Below are the surface energy and mean nearest-neighbour distance of 8 films that contain lithium, all calculated with SevenNet-l3i5 in SevenNet 0.13.0.

| crystal | crystal structure | film | surface energy (J/m²) | mean nearest-neighbour distance (Å) |
|---|---|---|---|---|
| Li2Mg(100) | Cmcm | 9.8 Å | 0.37 | 2.84 |
| Li4CuAgSb2(11-20) | R3m | 9.2 Å | 0.38 | 2.67 |
| Li2MnO2(0001) | P-3m1 | 20.9 Å | 0.48 | 2.04 |
| LiLa2TaO6(010) | P2_1/c | 5.8 Å | 0.89 | 2.02 |
| LiSbO3(11-20) | R-3 | 7.8 Å | 1.14 | 1.98 |
| Li3Zn2SbO6(010) | C2/m | 4.6 Å | 0.94 | 1.97 |
| Li2TaNbO6(11-20) | R-3 | 7.8 Å | 1.07 | 1.92 |
| Li2SiO3(110) | Cmc2_1 | 4.7 Å | 0.92 | 1.70 |

On the whole, the mean nearest-neighbour distance falls as the surface energy rises in this table. Against this, LiSbO3(11-20) has a higher surface energy than Li2SiO3(110) (1.14 J/m² against 0.92 J/m²), while its mean nearest-neighbour distance is larger: 1.98 Å against 1.70 Å. LiSbO3(11-20) has the highest surface energy in the table, at 1.14 J/m², and Li2Mg(100) the lowest, at 0.37 J/m².